**Computed ionisation energy, electron affinity and band gap for films that contain fluorine**

For 10 films that contain fluorine, the table gives the ionisation energy, electron affinity and band gap obtained from HSE06@PBE calculations in GPAW 26.7.0. Before these calculations, all structures were relaxed with PBEsol.

| crystal | crystal structure | film | ionisation energy (eV) | electron affinity (eV) | band gap (eV) |
|---|---|---|---|---|---|
| SrCdSbF(100) | P4/nmm | 6.6 Å | 3.40 | 2.790 | 0.610 |
| NaTlF2(11-20) | R-3m | 7.0 Å | 6.15 | 2.027 | 4.119 |
| Na2Li3F5(001) | – | 10 Å, Na at the surface | 8.19 | 0.678 | 7.509 |
| SrCa2F6(10-10) | P-3m1 | 13.6 Å | 8.88 | 1.176 | 7.707 |
| K2GeF6(10-10) | P-3m1 | 4.9 Å | 8.95 | 0.890 | 8.059 |
| Mg2Zn3F10(001) | – | 8 Å, Mg at the surface | 9.15 | 2.519 | 6.630 |
| KYF4(11-20) | R-3m | 7.9 Å | 9.42 | 0.920 | 8.500 |
| BiF3(010) | Pnma | 7.2 Å | 9.42 | 3.528 | 5.893 |
| Cs2SnF6(11-20) | P-3m1 | 12.6 Å | 9.79 | 2.251 | 7.541 |
| LuF3(10-10) | P-3m1 | 16.5 Å | 11.41 | 1.576 | 9.838 |

- At 11.41 eV, the ionisation energy of LuF3(10-10) is the highest in the set. That of SrCdSbF(100), 3.40 eV, is the lowest.
- Taken over the whole table, a larger band gap is mostly found together with a higher ionisation energy.
- The tendency does not hold for BiF3(010) and SrCa2F6(10-10). Of the two, BiF3(010) has the higher ionisation energy (9.42 eV against 8.88 eV), while its band gap is smaller: 5.893 eV against 7.707 eV.